# Table of minimum direct gap, electron affinity and ionisation energy for single layers that contain selenium

This table gives the minimum direct gap, electron affinity and ionisation energy for 6 single layers that contain selenium. The values come from calculations with PBE+D3, done in SIESTA 5.4.2. All structures had first been relaxed with PBE+D3(BJ).

| crystal | minimum direct gap (eV) | electron affinity (eV) | ionisation energy (eV) |
|---|---|---|---|
| GeSnSe4 | 0.47 | 5.377 | 5.7 |
| Ga5In3Se8 | 1.87 | 3.929 | 5.8 |
| Ga3In3Se4S2 | 1.95 | 4.040 | 5.9 |
| MgSbSe3 | 1.15 | 4.897 | 6.0 |
| InSe | 1.84 | 4.226 | 6.0 |
| Bi2Se3 | 1.41 | 4.990 | 6.0 |

Most crystals with a larger electron affinity have a smaller minimum direct gap. The rule is not strict. Ga3In3Se4S2 does not fit the pattern when set beside Ga5In3Se8. Its electron affinity is larger (4.040 eV against 3.929 eV). Its minimum direct gap is larger (1.95 eV against 1.87 eV).